The table below lists the lattice parameter a, Debye temperature and Young's modulus of 16 crystals with the cubic Laves structure, calculated with SevenNet-0 in SevenNet.

\begin{tabular}{lrrr}
\hline
crystal & a (Å) & elastic Debye temperature (K) & Young's modulus (GPa) \\
\hline
ZrV2 & 7.3599 & 80.0 & 6.89 \\
NaBi2 & 9.4035 & 82.6 & 12.71 \\
ThRh2 & 7.6609 & 136.1 & 42.69 \\
GdCd2 & 8.4122 & 147.5 & 38.09 \\
ThIr2 & 7.7152 & 157.7 & 79.42 \\
KSn2 & 9.2202 & 159.7 & 29.30 \\
MgZn2 & 7.3968 & 189.7 & 29.84 \\
ZrMn2 & 7.0348 & 205.5 & 48.63 \\
LaAl2 & 8.1437 & 210.6 & 41.25 \\
HfZn2 & 7.3564 & 220.7 & 80.04 \\
ZrZn2 & 7.4147 & 259.8 & 78.91 \\
TaFe2 & 6.7864 & 280.1 & 130.87 \\
ZrCo2 & 6.9264 & 324.5 & 123.79 \\
ZrFe2 & 7.0495 & 361.7 & 143.95 \\
KP2 & 7.7157 & 378.8 & 72.76 \\
ScAl2 & 7.5872 & 415.9 & 86.37 \\
\hline
\end{tabular}

- Crystals with a higher Debye temperature tend to have a higher Young's modulus as well.
- Compare LaAl2 and ThIr2: the Debye temperature is 210.6 K for LaAl2 and 157.7 K for ThIr2, so LaAl2 has the higher Debye temperature. Its Young's modulus, however, is lower: 41.25 GPa against 79.42 GPa.
- A further exception is KSn2. Its Debye temperature is higher than that of ThRh2 (159.7 K against 136.1 K), yet its Young's modulus is lower (29.30 GPa against 42.69 GPa).
- Reading down the Young's modulus column, the highest value is that of ZrFe2, 143.95 GPa, and the lowest value is that of ZrV2, 6.89 GPa.